### Computed net spin moment per atom and density of states near the Fermi level of single layers

All values in the table below are results of calculations with PBE in GPAW 26.7.0. They give the net spin moment per atom and density of states near the Fermi level of 9 single layers.

| crystal | net moment per atom (μB) | DOS within 0.2 eV of the Fermi level (states/eV per atom) |
|---|---|---|
| VAsI | 0.33 | 1.45 |
| ZnCuPCl | 0.12 | 0.95 |
| Fe2SbPSe6 | 0.19 | 0.81 |
| ReW2SeS5 | 0.07 | 0.42 |
| ScVTe10 | 0.07 | 0.38 |
| MnGaBiTe4 | 0.64 | 0.37 |
| MnAlGaTe4 | 0.64 | 0.30 |
| MnAlGaSe4 | 0.64 | 0.25 |
| MnInBiTe4 | 0.71 | 0.25 |

Crystals with a larger net spin moment per atom tend to have a lower density of states near the Fermi level. The tendency does not hold for VAsI and ScVTe10. With a net spin moment per atom of 0.33 μB, VAsI exceeds ScVTe10 (0.07 μB), but the density of states near the Fermi level of VAsI, 1.45 states/eV per atom, is higher than that of ScVTe10, 0.38 states/eV per atom. A mean net spin moment per atom of 0.66 μB is found for the 4 crystals that contain manganese, and one of 0.16 μB for the rest.